**Point defects in crystals that contain cadmium and their defect formation energy and maximum gap near the Fermi level**

Below you'll find 6 point defects in crystals that contain cadmium with their defect formation energy and maximum gap near the Fermi level. These are calculated values. The method was PBE, run in VASP.

| crystal | crystal structure | defect | defect formation energy (eV) | max. gap near the Fermi level (eV) |
|---|---|---|---|---|
| Cd3Hg2SeS4 | R3m | S interstitial, cell of 31 atoms | 1.411 | 0.20 |
| HgCdSe2 | R3m | Se-on-Hg antisite, cell of 28 atoms | 1.611 | 0.29 |
| Cd2TeSe | P3m1 | Se-on-Cd antisite (next to 1 Se and 3 Te), cell of 36 atoms | 2.056 | 0.26 |
| Zn2CdTe3 | P3m1 | Cd-on-Te antisite (next to 1 Cd and 3 Zn), cell of 24 atoms | 2.800 | 0.39 |
| CaCdH4O4 | – | H vacancy (site 1 of 2), sheet, cell of 19 atoms | 2.862 | 2.37 |
| MgZnCdO3 | P3m1 | Cd-on-Mg antisite, cell of 24 atoms | 3.920 | 0.29 |

The Cd-on-Mg antisite in MgZnCdO3 has the highest defect formation energy in the table, at 3.920 eV. The S interstitial in Cd3Hg2SeS4 has the lowest, at 1.411 eV. Crystals with a higher defect formation energy mostly have a larger maximum gap near the Fermi level as well. It is a tendency, not a strict rule. Compare the Cd-on-Mg antisite in MgZnCdO3 with the Cd-on-Te antisite in Zn2CdTe3. The Cd-on-Mg antisite in MgZnCdO3 has the higher defect formation energy of the two, 3.920 eV against 2.800 eV. Its maximum gap near the Fermi level is still smaller, 0.29 eV against 0.39 eV.